For 16 crystals that contain molybdenum, we calculate the density and volume per atom with MACE-MPA-0, running the calculations in MACE, and collect the results in the table below.

| crystal | density (g/cm³) | volume per atom (Å³) |
|---|---|---|
| TiMoH (Cm) | 6.9 | 11.63 |
| MoSiC2 (P-4m2) | 5.3 | 11.55 |
| CrCd2MoO8 (I-4m2) | 4.8 | 14.40 |
| KYMo2O6 (P-6m2) | 5.1 | 13.64 |
| Cr2Mo5 (Fmmm) | 9.4 | 14.70 |
| Ni2Pt2MoSi4 (P3m1) | 8.8 | 15.09 |
| TaCo4Mo (P-6m2) | 11.4 | 12.49 |
| TiMoSi4 (P2/c) | 5.1 | 13.85 |
| RbSrLaMoO6 (F-43m) | 5.2 | 16.01 |
| WMoN2 (P3m1) | 10.8 | 11.84 |
| TiAu2MoO6 (P4/mmm) | 8.5 | 12.42 |
| ZrWMo (Imma) | 11.1 | 18.53 |
| ZrWMo2N4 (P2/m) | 10.2 | 10.61 |
| Mo3B2 (P4/mbm) | 9.0 | 11.44 |
| NbAl4Mo (F222) | 5.1 | 16.01 |
| Mo3P2C (R32) | 7.8 | 12.81 |

The densities scatter without a clear trend when we order the crystals by volume per atom. To get the density, divide the mean atomic mass by the volume per atom. Mass in u over volume in Å³, times 1.6605, yields g/cm³.

Similar volumes per atom do not guarantee similar densities. TaCo4Mo has 12.49 Å³ and 11.4 g/cm³, while TiAu2MoO6 has 12.42 Å³ and 8.5 g/cm³. The volume per atom ranges from 10.61 Å³ for ZrWMo2N4 up to 18.53 Å³ for ZrWMo. These calculations do not show whether all of these crystals can actually be made, and some of them exist only on paper.